Using GPAW 26.7.0 with HSE06@PBE, the band gaps were calculated for 6 crystals of space group R-3m, and the results are gathered in the table. The structures used here come from a prior relaxation with PBEsol. Note on the columns: the mean atomic mass is derived from the formula, not from the calculations.

```
crystal,mean atomic mass (u),band gap (eV)
BaSnF4,55.3,4.850
SrSnF4,47.1,4.603
NaIF2,47.0,3.869
NaBrF2,35.2,4.276
KYF4,34.0,9.449
NaClF2,24.1,4.800
```

The band gap spans from 3.869 eV for NaIF2 up to 9.449 eV for KYF4. Within this table, the band gap and the mean atomic mass show no clear relation to each other. The series NaClF2 4.800 eV, NaBrF2 4.276 eV, NaIF2 3.869 eV shows the band gap dropping steadily as one element moves down its group.